I ran PBE calculations in VASP 6.6.1 for 10 crystals of space group Im-3m. The table gives the resulting density and mean nearest-neighbour distance for each of them.

| crystal | density (g/cm³) | mean nearest-neighbour distance (Å) |
|---|---|---|
| Ti12Al3InN4 | 4.812 | 2.2420 |
| LaY3Al4O12 | 5.609 | 2.0213 |
| Al4Ni3Cu | 5.832 | 2.5235 |
| Ba4TiSn3O12 | 6.653 | 2.2271 |
| Ba4ZrSn3O12 | 6.668 | 2.2704 |
| Ba4HfSn3O12 | 7.202 | 2.2668 |
| BaSr3Hf4O12 | 7.576 | 2.2463 |
| Fe5Mo3 | 9.031 | 2.5678 |
| W3Mo5 | 13.431 | 2.7459 |
| Ta5W3 | 17.425 | 2.8246 |

No crystal in the table has a density above that of Ta5W3 (17.425 g/cm³) or below that of Ti12Al3InN4 (4.812 g/cm³). I see a tendency for mean nearest-neighbour distance and density to go up together, with some exceptions. There are exceptions, such as Al4Ni3Cu and BaSr3Hf4O12: Al4Ni3Cu has the larger mean nearest-neighbour distance (2.5235 Å against 2.2463 Å), yet its density is lower (5.832 g/cm³ against 7.576 g/cm³). I split the table into the 3 crystals that contain aluminium and the remaining ones. Their mean densities are 5.418 g/cm³ and 9.712 g/cm³. Moving one element down its group gives Ba4TiSn3O12 6.653 g/cm³, Ba4ZrSn3O12 6.668 g/cm³, Ba4HfSn3O12 7.202 g/cm³. The density increases throughout.